**Crystals of space group I4/mmm and their c-axis phonon-limited resistivity at 300 K, Young's modulus and Poisson's ratio**

The table contains 15 crystals of space group I4/mmm. For each crystal it shows the c-axis phonon-limited resistivity at 300 K, Young's modulus and Poisson's ratio, calculated with PBEsol in the unnamed code.

| crystal | c-axis phonon-limited resistivity at 300 K (μΩ cm) | Young's modulus (GPa) | Poisson's ratio |
|---|---|---|---|
| TaNb7 | 20.14 | 99.03 | 0.4113 |
| Nb2CuRu | 33.52 | 132.14 | 0.3989 |
| TaNb2 | 20.26 | 131.08 | 0.3855 |
| CuAg3 | 1.99 | 91.32 | 0.3811 |
| Al3Ag | 6.80 | 70.68 | 0.3715 |
| CuPd3 | 22.61 | 155.43 | 0.3668 |
| YPd2Si2 | 9.21 | 155.09 | 0.3213 |
| TaNi3 | 12.40 | 275.46 | 0.3135 |
| Al4Pt | 13.48 | 128.16 | 0.3052 |
| Hf4CN2 | 29.58 | 315.72 | 0.2690 |
| Nb4CN2 | 37.70 | 403.12 | 0.2652 |
| ZrHf2TiN4 | 17.25 | 423.69 | 0.2482 |
| Hf4CN3 | 18.70 | 451.14 | 0.2262 |
| VSi2 | 12.44 | 328.90 | 0.2032 |
| WSi2 | 8.31 | 467.80 | 0.1649 |

Of all crystals in the table, TaNb7 has the highest Poisson's ratio and WSi2 the lowest. As a rule of thumb for this table, the higher the Poisson's ratio, the lower the Young's modulus. Not every pair of crystals follows it. The tendency does not hold for Nb2CuRu and Al3Ag. For Nb2CuRu, the Poisson's ratio is 0.3989 and the Young's modulus is 132.14 GPa. For Al3Ag, they are 0.3715 and 70.68 GPa. So Nb2CuRu has the higher Poisson's ratio but the higher Young's modulus. Likewise, CuPd3 does not follow the tendency when set against Al4Pt. With 0.3668, CuPd3 has the higher Poisson's ratio, while Al4Pt has 0.3052. The Young's modulus of CuPd3, however, is higher: 155.43 GPa, where Al4Pt has 128.16 GPa. If we take the 3 crystals that contain silicon, their average Poisson's ratio is 0.2298. The remaining crystals average 0.3285.